Table of minimum optical phonon frequency, maximum zone-centre phonon frequency without LO shift and mean nearest-neighbour distance: crystals of space group P-6m2

The table below lists the minimum optical phonon frequency, maximum zone-centre phonon frequency without LO shift and mean nearest-neighbour distance of 10 crystals of space group P-6m2. I calculated all values with PET-OMat-S in UPET 0.3.1.

```
crystal	min. optical phonon at Γ (cm⁻¹)	max. phonon at Γ, no LO shift (cm⁻¹)	mean nearest-neighbour distance (Å)
Y2CuSnS6	-78.55	391.26	2.482
Cr3In2Fe3	94.61	257.68	2.469
Li6BiN	-218.24	552.31	2.264
TaWN2	117.17	509.15	2.212
TiWN2	217.10	619.77	2.161
TiMo3N4	117.35	626.72	2.141
Co4AsC2Cl	-42.72	530.37	2.111
Ru2WN3	-159.65	650.89	2.103
TaCr5N6	73.20	654.62	2.049
MnIn2FeO6	79.57	655.29	2.027
```

No clear tendency links the mean nearest-neighbour distance to the minimum optical phonon frequency among these crystals. The minimum optical phonon frequency ranges from -218.24 cm⁻¹ for Li6BiN up to 217.10 cm⁻¹ for TiWN2. I should point out how to read the minus sign in the phonon table. A negative frequency there marks an imaginary one, which tells us that this form of the structure is not stable.